The table below lists the surface energy and mean nearest-neighbour distance of 21 films that contain boron, which I calculated with PET-MAD-S 1.6 in UPET.

```
crystal	crystal structure	film	surface energy (J/m²)	mean nearest-neighbour distance (Å)
Al2B3As5(100)	C2	12.4 Å	1.6	2.17
Pd3B(001)	Pnma	12.1 Å	1.5	2.11
AlRe2B2(110)	Cmmm	8.8 Å	2.9	2.08
ScNbB2(100)	Pmn2_1	6.3 Å	2.9	2.06
Mn2B(101)	I4/mcm	6.4 Å	3.8	2.05
Ta3B4(010)	Immm	8.2 Å	3.9	2.03
BSi2As(110)	I-42d	5.4 Å	1.5	2.02
ZrB2(11-20)	P6/mmm	7.9 Å	3.3	2.01
Al2B3P5(010)	Cm	5.1 Å	1.2	2.00
CuBS2(110)	I-42d	7.0 Å	0.4	1.97
MoB2(11-20)	P6/mmm	7.6 Å	2.0	1.94
BP(10-10)	wurtzite	11.0 Å	1.7	1.92
MgTiB4(11-20)	P6/mmm	6.0 Å	3.2	1.91
ThPt2B2C(100)	I4/mmm	5.7 Å	2.1	1.90
WB2(10-10)	P6_3/mmc	10.1 Å	3.6	1.90
LaB6(110)	Pm-3m	8.8 Å	2.8	1.87
LaRh2B2C(100)	I4/mmm	3.9 Å	1.9	1.87
CaB6(110)	Pm-3m	8.8 Å	3.4	1.84
ZrB12(001)	Fm-3m	7.4 Å	3.7	1.73
B2PN(11-20)	R3m	7.3 Å	0.6	1.63
TaBO4(100)	I4_1/amd	9.3 Å	1.5	1.56
```

There is no consistent pattern linking mean nearest-neighbour distance to surface energy among these entries. I find the largest mean nearest-neighbour distance for Al2B3As5(100), 2.17 Å, and the smallest mean nearest-neighbour distance for TaBO4(100), 1.56 Å. The mean nearest-neighbour distance of BSi2As(110), 2.02 Å, is close to that of ZrB2(11-20), 2.01 Å. Their surface energies are not close: 1.5 J/m² for BSi2As(110) and 3.3 J/m² for ZrB2(11-20).